### Calculated shear modulus, longitudinal speed of sound and lattice thermal conductivity at 300 K of crystals that contain scandium

The data set covers 6 crystals that contain scandium. For each of them the table gives the shear modulus, longitudinal speed of sound and lattice thermal conductivity at 300 K, calculated with PET-OMat-S in UPET 0.3.1.

| crystal | shear modulus (GPa) | longitudinal speed of sound (km/s) | lattice thermal conductivity at 300 K (W/(m K)) |
|---|---|---|---|
| ScAl2GaN4 (R3m) | 138 | 9.116 | 8.58 |
| ScIn2N3 (Immm) | 95 | 6.505 | 8.80 |
| ScAlGa2N4 (P-4m2) | 77 | 7.630 | 59.83 |
| ScAlN2 (P3m1) | 62 | 8.508 | 50.64 |
| ScInN2 (P-4m2) | 46 | 6.062 | 55.98 |
| LiScS2 (R-3m) | 35 | 6.125 | 4.12 |

Crystals with a higher shear modulus mostly have a higher longitudinal speed of sound as well. Compare ScIn2N3 with ScAlN2. With 95 GPa against 62 GPa, ScIn2N3 has a higher shear modulus, yet its longitudinal speed of sound of 6.505 km/s is lower than the 8.508 km/s of ScAlN2. The longitudinal speed of sound ranges from 6.062 km/s for ScInN2 up to 9.116 km/s for ScAl2GaN4.